## Density of states near the Fermi level, degree of spin polarisation near the Fermi level and net spin moment per atom of crystals of two elements

Let us work through a set of 9 crystals of two elements. Their density of states near the Fermi level, degree of spin polarisation near the Fermi level and net spin moment per atom were calculated with SIESTA 5.4.2 at the revPBE level and are listed below. Before these calculations, the crystal structures had been relaxed with PBEsol. One column is different: the mean atomic mass is simply taken from the formula of each crystal.

```
crystal             mean atomic mass (u)  DOS within 0.2 eV of the Fermi level (states/eV per atom)  degree of spin polarisation (%)  net moment per atom (μB)
CoCu2 (CdI2 type)                   62.0                                                        0.7                            56.29                      0.50
AlCo (R-3m)                         43.0                                                        0.9                            43.46                      0.36
Fe3Co (P4/mmm)                      56.6                                                        0.5                            16.80                      2.33
CoRu (P3m1)                         80.0                                                        1.1                             2.97                      0.58
FeNi (WC type)                      57.3                                                        0.8                            55.73                      1.58
Ni6Pd (Immm)                        65.5                                                        1.6                            80.80                      0.62
FeCo4 (I4/mmm)                      58.3                                                        0.9                            63.20                      1.80
Fe3Pt (Cu3Au type)                  90.7                                                        1.0                            59.30                      2.13
NiPt (P4/mmm)                      126.9                                                        1.4                            57.53                      0.55
```

There is a clear tendency here: where the mean atomic mass is higher, the density of states near the Fermi level is usually higher too. A departure from this is found for CoCu2 and AlCo. Although the mean atomic mass of CoCu2 is higher (62.0 u versus 43.0 u), its density of states near the Fermi level is lower (0.7 states/eV per atom versus 0.9 states/eV per atom). Here is one more exception to the tendency. Compare Fe3Pt (mean atomic mass: 90.7 u, density of states near the Fermi level: 1.0 states/eV per atom) with Ni6Pd (mean atomic mass: 65.5 u, density of states near the Fermi level: 1.6 states/eV per atom). Of the two, Fe3Pt has the higher mean atomic mass, but its density of states near the Fermi level is lower.